# Films with (100) faces and their calculated surface energy, mean nearest-neighbour distance and work function

For 11 films with (100) faces, the surface energy, mean nearest-neighbour distance and work function were computed at the PBEsol level with GPAW 26.7.0. The results are collected in the table.

| crystal | crystal structure | film | surface energy (J/m²) | mean nearest-neighbour distance (Å) | work function (eV) |
|---|---|---|---|---|---|
| Si2Sn(100) | I4/mmm | 5.0 Å | 0.564 | 2.6065 | 4.4 |
| CaCO(100) | I4mm | 9.0 Å | 0.569 | 1.6452 | 2.7 |
| AlFeF5(100) | Immm | 5.4 Å | 0.737 | 1.8176 | 4.4 |
| NbRuO4(100) | Cmmm | 9.7 Å | 1.211 | 1.9363 | 4.8 |
| CeGa2Pd2(100) | P4/nmm | 4.2 Å | 1.282 | 2.6020 | 4.1 |
| SiGe2C(100) | Pmn2_1 | 4.6 Å | 1.434 | 2.0247 | 4.9 |
| HfNiGe2(100) | Pmn2_1 | 7.8 Å | 1.459 | 2.4695 | 4.3 |
| Ta2NbC3(100) | C2/m | 13.3 Å | 1.775 | 2.1614 | 3.7 |
| Al2CoNi(100) | P2_1 | 13.7 Å | 2.041 | 2.3767 | 4.6 |
| CeRu2Si2(100) | I4/mmm | 8.3 Å | 2.279 | 2.4993 | 4.3 |
| ScVB2(100) | Pmn2_1 | 4.6 Å | 2.743 | 1.9920 | 3.6 |

No clear relation between the work function and the surface energy is apparent in this table. The work function ranges from 2.7 eV for CaCO(100) to 4.9 eV for SiGe2C(100). For the 3 crystals that contain carbon, the work function averages 3.8 eV, whereas the remaining crystals average 4.3 eV.